### Tabulated elastic constant C12, c-axis lattice thermal conductivity at 300 K and refractive index of crystals that contain beryllium

Calculations with PBEsol in VASP provided the elastic constant C12, c-axis lattice thermal conductivity at 300 K and refractive index of 10 crystals that contain beryllium, which are listed in the table below.

```
crystal   structure  C12 (GPa)  c-axis lattice thermal conductivity at 300 K (W/(m K))  long-wavelength refractive index
MgBeCdS3       P3m1         46                                                       4                               2.3
LiBePS4         I-4         16                                                       7                               2.3
BeCdSeS        P3m1         44                                                      10                               2.5
MgBeSe2        P3m1         39                                                      12                               2.4
Zn2BeS3         R3m         59                                                      20                               2.4
Zn2BeS3        P3m1         55                                                      21                               2.4
ZnBeS2          R3m         54                                                      23                               2.4
Be2SeS        I-42d         59                                                      61                               2.4
BeS        wurtzite         57                                                     141                               2.3
BeO        P4_2/mnm        135                                                     306                               1.7
```

For most pairs of crystals, the one with the higher elastic constant C12 also has the higher c-axis lattice thermal conductivity at 300 K. One counterexample is MgBeCdS3, whose elastic constant C12 of 46 GPa is higher than that of MgBeSe2 (39 GPa). Its c-axis lattice thermal conductivity at 300 K of 4 W/(m K) is nevertheless lower than the 12 W/(m K) found for MgBeSe2. Of all entries, BeO shows the highest elastic constant C12 and LiBePS4 the lowest, with values of 135 GPa and 16 GPa.